This table contains 12 crystals that contain osmium. Their heat capacity at 300 K and transverse speed of sound were computed in Quantum ESPRESSO with PBEsol.

| crystal | structure | isobaric heat capacity at 300 K (J/(K·mol of atoms)) | transverse speed of sound (km/s) |
|---|---|---|---|
| HfOs | CsCl type | 24.21 | 2.6 |
| Nb3Os | Pm-3n | 24.16 | 2.9 |
| ZrOs | CsCl type | 23.89 | 2.8 |
| OsSe2 | Pa-3 | 23.24 | 3.2 |
| OsAs2 | Pnnm | 23.12 | 3.4 |
| Al2NiOs | P4/mmm | 22.55 | 3.5 |
| RuOsSi2 | P4/mmm | 22.46 | 3.3 |
| Al4RuOs | Cmmm | 21.73 | 4.1 |
| Al2Os | I4/mmm | 21.70 | 3.9 |
| OsS2 | Pnnm | 20.89 | 3.7 |
| OsP2 | Pnnm | 20.73 | 4.1 |
| OsP4 | P2_1/c | 20.20 | 4.1 |

A tendency is seen for the transverse speed of sound to fall as the heat capacity at 300 K rises: a higher heat capacity at 300 K mostly goes with a lower transverse speed of sound. One exception is given by Al4RuOs, whose heat capacity at 300 K (21.73 J/(K·mol of atoms)) is higher than that of OsS2 (20.89 J/(K·mol of atoms)) while its transverse speed of sound (4.1 km/s) is higher than that of OsS2 (3.7 km/s). For the 3 entries that contain aluminium, the mean transverse speed of sound comes to 3.8 km/s. The other entries give a mean of 3.3 km/s.